Crystals of three elements compared by elastic constant C11, elastic constant C13 and effective electron mass

The elastic constant C11, elastic constant C13 and effective electron mass of 10 crystals of three elements were calculated with AM05, using VASP, and are collected in the table.

```
crystal	C11 (GPa)	C13 (GPa)	electron mass (mₑ)
AlGa2Sb3 (I-4m2)	96.6	35.9	0.026
AlGa2As3 (I-4m2)	132.1	48.5	0.056
Zn3Te2Se (P3m1)	90.3	29.0	0.094
SrMgS2 (P4/mmm)	107.2	24.1	0.195
SrMgO2 (P4/mmm)	198.9	57.0	0.273
B3PN2 (I-4m2)	615.2	144.0	0.411
HfGeO4 (I-4m2)	335.6	141.7	0.530
Sr2SiO4 (I4/mmm)	222.8	83.9	0.532
LiAgF2 (P3m1)	56.8	39.9	0.790
ScH2F (P4/mmm)	113.9	8.2	1.001
```

At 615.2 GPa, the elastic constant C11 of B3PN2 is the highest in the table. That of LiAgF2, 56.8 GPa, is the lowest. There is a general tendency for the elastic constant C11 to increase with the elastic constant C13. The tendency does not hold for LiAgF2 and ScH2F. Although LiAgF2 has the higher elastic constant C13 of the two (39.9 GPa, 8.2 GPa), its elastic constant C11 of 56.8 GPa is lower than the 113.9 GPa of ScH2F.